## The maximum shift of a host atom, gap between filled and empty levels, outward shift of the neighbours and defect formation energy of point defects in crystals that contain tungsten

For 11 point defects in crystals that contain tungsten, we calculated the maximum shift of a host atom, gap between filled and empty levels, outward shift of the neighbours and defect formation energy with PBE+D3(BJ), using GPAW. The results are collected in the table below.

| crystal | crystal structure | defect | max. shift of a host atom (Å) | gap between filled and empty levels (eV) | mean outward shift of neighbours (Å) | defect formation energy (eV) |
|---|---|---|---|---|---|---|
| W2Mo2SeS7 | Cm | S vacancy (site 4 of 7), cell of 23 atoms | 0.058 | 0.543 | 0.0 | 3.57 |
| W2Se3S | Pmn2_1 | Se vacancy (site 3 of 3), cell of 23 atoms | 0.134 | 0.597 | -0.1 | 3.03 |
| W3MoSe6S2 | P3m1 | Se vacancy (site 3 of 6), cell of 35 atoms | 0.087 | 0.422 | -0.1 | 3.01 |
| WTeS | P-6m2 | Te vacancy, cell of 23 atoms | 0.189 | 0.000 | -0.1 | 1.92 |
| W3MoSe4S4 | Pm | Se-on-W antisite (site 1 of 3), cell of 24 atoms | 0.149 | 0.024 | 0.1 | 5.51 |
| WSeS | P-3m1 | S vacancy, cell of 23 atoms | 0.057 | 0.444 | 0.0 | 3.70 |
| WMoTeS3 | P3m1 | W vacancy, cell of 23 atoms | 0.303 | 0.000 | 0.0 | 3.39 |
| WMo3Se2S6 | P3m1 | S vacancy (site 3 of 6), cell of 35 atoms | 0.034 | 0.029 | 0.0 | 3.56 |
| WMoSe2S2 | P3m1 | Se vacancy (site 4 of 4), cell of 35 atoms | 0.037 | 0.034 | 0.0 | 2.86 |
| WMoSe4 | P-3m1 | Se-on-W antisite, cell of 36 atoms | 0.179 | 0.000 | 0.1 | 4.67 |
| WMoS4 | P-3m1 | W-on-Mo antisite, cell of 48 atoms | 0.005 | 0.769 | 0.0 | 0.14 |

On the whole, the gap between filled and empty levels falls as the maximum shift of a host atom rises. Compare the Se vacancy in W2Se3S and the S vacancy in WMo3Se2S6. The Se vacancy in W2Se3S has the larger maximum shift of a host atom, 0.134 Å against 0.034 Å, yet the gap between filled and empty levels of the Se vacancy in W2Se3S, at 0.597 eV, is larger than the 0.029 eV of the S vacancy in WMo3Se2S6.